## Calculated gap between filled and empty levels, maximum shift of a host atom and defect formation energy for point defects in crystals that contain hafnium

For 6 point defects in crystals that contain hafnium, the gap between filled and empty levels, maximum shift of a host atom and defect formation energy were calculated with PBE, using VASP, and are collected in the following table.

```
crystal    crystal structure                                      defect  gap between filled and empty levels (eV)  max. shift of a host atom (Å)  defect formation energy (eV)
ZrHfO4                    Pc           Li interstitial, cell of 25 atoms                                      0.00                            0.2                           1.1
Zr3HfO8                P-42m  Zr vacancy (site 2 of 2), cell of 23 atoms                                      0.14                            0.2                          15.9
HfPtSi                  Pnma         Pt-on-Si antisite, cell of 24 atoms                                      0.00                            0.2                           1.2
Sr2ZrHfO6             P4/mbm                Hf vacancy, cell of 39 atoms                                      0.00                            0.2                          16.7
HfZn2O4               spinel                 O vacancy, cell of 27 atoms                                      1.95                            0.6                           5.1
HfCdO3                   R32   O vacancy (2-fold site), cell of 29 atoms                                      1.01                            0.6                           5.1
```

A tendency can be seen for the gap between filled and empty levels to be larger where the maximum shift of a host atom is larger. The defects are taken as neutral, and their energies refer to atoms exchanged with the pure elements.